**Results for elemental crystals: density and volume per atom**

Listed below are the density and volume per atom of 8 elemental crystals, each computed at the PBE level with the unnamed code.

\begin{tabular}{lrr}
\hline
crystal & density (g/cm³) & volume per atom (Å³) \\
\hline
Ca (Cmcm) & 1.569 & 42.4 \\
Si (P6\_522) & 2.209 & 21.1 \\
P (I4/mcm) & 2.458 & 20.9 \\
I (P-4m2) & 2.986 & 70.6 \\
Ti (Cmce) & 4.524 & 17.6 \\
Ge (P6\_3/mcm) & 5.969 & 20.2 \\
Cr (I4\_1/amd) & 6.997 & 12.3 \\
Fe (Fmmm) & 8.177 & 11.3 \\
\hline
\end{tabular}

Of the crystals in the table, I had the largest volume per atom (70.6 Å³) and Fe the smallest volume per atom (11.3 Å³). A tendency was seen for the volume per atom to be smaller in crystals with a higher density. Compared with Si, I had a higher density (2.986 g/cm³ against 2.209 g/cm³) but a larger volume per atom (70.6 Å³ against 21.1 Å³), contrary to the trend. The mean atomic mass of I is 126.90 u, against 28.09 u for Si. This heavier average mass makes I the denser crystal even though its volume per atom is larger.